We computed band gap and electron affinity with PBEsol in GPAW 26.7.0 for 13 films with (11-20) faces that contain carbon, and the table gives the results.

```
crystal           crystal structure             film  band gap (eV)  electron affinity (eV)
Si2GeSnC2(11-20)               P3m1            7.0 Å          0.000                     4.3
GeSnPbC(11-20)                  R3m            8.1 Å          0.282                     4.0
VGaC2(11-20)                 P6_3mc            8.3 Å          0.390                     4.1
AlInCO(11-20)                  P3m1            3.4 Å          0.459                     4.7
B2CS(11-20)                     R3m            7.2 Å          0.488                     4.3
VAlC2(11-20)                 P6_3mc            6.6 Å          0.508                     4.1
GeSn3C2(11-20)                 P3m1            3.7 Å          0.599                     4.2
Cs2PtC2(11-20)                P-3m1            5.6 Å          0.746                     0.6
AlInTeC(11-20)                  R3m            7.7 Å          0.964                     4.0
Rb2PdC2(11-20)                P-3m1            5.3 Å          1.000                     0.6
Y2SeC(11-20)                   R-3m            3.7 Å          1.136                     2.2
CdSiTeC(11-20)                 P3m1            3.9 Å          1.432                     3.8
SiC(11-20)                 wurtzite  4.6 Å, H-capped          3.493                     2.0
```

- The 3 crystals that contain aluminium have a mean electron affinity of 4.3 eV, and the others one of 3.0 eV.
- On the whole, a crystal with a larger band gap usually has a smaller electron affinity.
- The tendency does not hold for GeSn3C2(11-20) and GeSnPbC(11-20). The band gap is 0.599 eV for GeSn3C2(11-20) and 0.282 eV for GeSnPbC(11-20), while the electron affinity is 4.2 eV and 4.0 eV respectively, so the electron affinity of GeSn3C2(11-20) is larger.